## Table of minimum direct gap, shortest interatomic distance and width of the top valence band for crystals of two elements

Here we collect calculated minimum direct gap, shortest interatomic distance and width of the top valence band for 11 crystals of two elements. The calculations used r2SCAN+rVV10 and were run in the unnamed code. The mean atomic mass is included for reference. It is fixed by the formula, not computed.

| crystal | minimum direct gap (eV) | shortest distance (Å) | mean atomic mass (u) | top valence band width (eV) |
|---|---|---|---|---|
| BN (P6_3/mmc) | 5.18 | 1.443 | 12.4 | 3.3 |
| PbS (Cmcm) | 1.49 | 2.683 | 119.6 | 2.2 |
| GaS (P6_3/mmc) | 2.24 | 2.328 | 50.9 | 2.1 |
| WS2 (2H-MoS2 type) | 1.90 | 2.407 | 82.7 | 1.9 |
| MoS2 (3R-MoS2 type) | 1.79 | 2.403 | 53.4 | 1.8 |
| MoS2 (2H-MoS2 type) | 1.74 | 2.403 | 53.4 | 1.7 |
| WSe2 (2H-MoS2 type) | 1.61 | 2.530 | 113.9 | 1.6 |
| CrCl3 (R-3) | 2.50 | 2.345 | 39.6 | 1.2 |
| HfS3 (P2_1/m) | 1.50 | 2.080 | 68.7 | 1.1 |
| MoTe2 (2H-MoS2 type) | 1.09 | 2.721 | 117.0 | 1.1 |
| HgI2 (2H-MoS2 type) | 0.75 | 3.064 | 151.5 | 0.5 |

Crystals with a larger shortest interatomic distance mostly have a higher mean atomic mass as well, though this is a tendency and not a strict rule. Compare CrCl3 with HfS3. Although CrCl3 has the larger shortest interatomic distance (2.345 Å versus 2.080 Å), its mean atomic mass of 39.6 u is lower than the 68.7 u of HfS3. The shortest interatomic distance ranges from 1.443 Å for BN to 3.064 Å for HgI2.